Computed densities of states near the Fermi level of crystals of space group P4/mmm

r2SCAN calculations in VASP supplied the densities of states near the Fermi level of the 10 crystals of space group P4/mmm in the following table. Structural relaxation preceded these calculations and was done with PBEsol. Unlike the other quantities, the mean atomic mass requires no calculation beyond the formula.

| crystal | mean atomic mass (u) | DOS within 0.2 eV of the Fermi level (states/eV per atom) |
|---|---|---|
| SrTi3O6 | 32.72 | 0.22 |
| NiMoSi2 | 52.70 | 0.34 |
| TiAl5WMo | 57.82 | 0.65 |
| V2MnRu | 64.47 | 0.72 |
| TaVN2 | 64.98 | 0.69 |
| ZrHfC2 | 73.43 | 0.12 |
| TaAlRu2 | 102.52 | 0.20 |
| InSb | 118.29 | 0.47 |
| LuGaIn2 | 118.58 | 0.38 |
| ZnCd2Pt | 121.32 | 0.35 |

The highest density of states near the Fermi level belongs to V2MnRu (0.72 states/eV per atom) and the lowest to ZrHfC2 (0.12 states/eV per atom). Whether the density of states near the Fermi level is high or low tells little about the mean atomic mass of these crystals.